Collected below are the minimum direct gap and ionisation energy of 10 films that contain gallium, obtained from HSE06@PBE calculations carried out with GPAW 26.7.0. Before these calculations, all structures were relaxed with PBE.

| crystal | crystal structure | film | minimum direct gap (eV) | ionisation energy (eV) |
|---|---|---|---|---|
| AlGa2Sb3(100) | Imm2 | 6.6 Å | 1.082 | 4.98 |
| AlGa2AsP2(11-20) | P3m1 | 5.9 Å | 1.277 | 5.82 |
| Al2GaAs2P(010) | Cm | 6.0 Å | 1.338 | 5.79 |
| GaIn5P6(10-10) | P31m | 6.2 Å | 2.013 | 5.81 |
| AlGa4P5(100) | Imm2 | 7.8 Å | 2.029 | 5.91 |
| GaBPN(11-20) | R3m | 6.4 Å | 2.120 | 5.79 |
| GaP(110) | zinc blende | 9.7 Å | 2.406 | 5.77 |
| Al4GaAs5(100) | Imm2 | 4.1 Å | 2.555 | 5.99 |
| AlGa5N6(10-10) | P31m | 14.4 Å | 3.195 | 6.78 |
| AlGaO3(100) | C2/m | 11.9 Å | 4.861 | 8.51 |

Broadly speaking, minimum direct gap and ionisation energy move together: the crystals whose minimum direct gap is larger mostly show a higher ionisation energy. A comparison of GaP(110) with AlGa2AsP2(11-20) runs the other way. With 2.406 eV against 1.277 eV, the minimum direct gap of GaP(110) is larger, while its ionisation energy, 5.77 eV against 5.82 eV, is lower. Averaged over the 6 crystals that contain phosphorus, the minimum direct gap is 1.864 eV, whereas the others average 2.923 eV. Of the crystals listed, AlGaO3(100) has the largest minimum direct gap, at 4.861 eV, and AlGa2Sb3(100) the smallest, at 1.082 eV.